# Crystals of three elements: mean nearest-neighbour distance and static permittivity

This memo covers 10 crystals of three elements. For each, mean nearest-neighbour distance and static permittivity were calculated with PBEsol, using Quantum ESPRESSO.

| crystal | structure | mean nearest-neighbour distance (Å) | static relative permittivity |
|---|---|---|---|
| SrCdF4 | P4/mmm | 2.388 | 8.58 |
| Zn3Se2S | P3m1 | 2.375 | 9.93 |
| Ga4AsP3 | P-4m2 | 2.369 | 13.38 |
| K2PdF4 | P4/mmm | 2.192 | 4.94 |
| ZrHfO4 | P2_1/c | 2.085 | 30.70 |
| Al5GaN6 | P31m | 1.896 | 8.94 |
| Sc2Ti2O7 | C2/m | 1.869 | 16.00 |
| NbVO5 | Cm | 1.767 | 46.09 |
| ZrSiO4 | F-43m | 1.681 | 4.21 |
| CsB3H3 | Fm-3m | 1.519 | 5.37 |

In this table the static permittivity and the mean nearest-neighbour distance show no clear relation. For crystals that contain oxygen (4 of them), the average static permittivity is 24.25. For the others it is 8.52. The static permittivity of NbVO5 is the highest in the set (46.09). The static permittivity of ZrSiO4 is the lowest (4.21).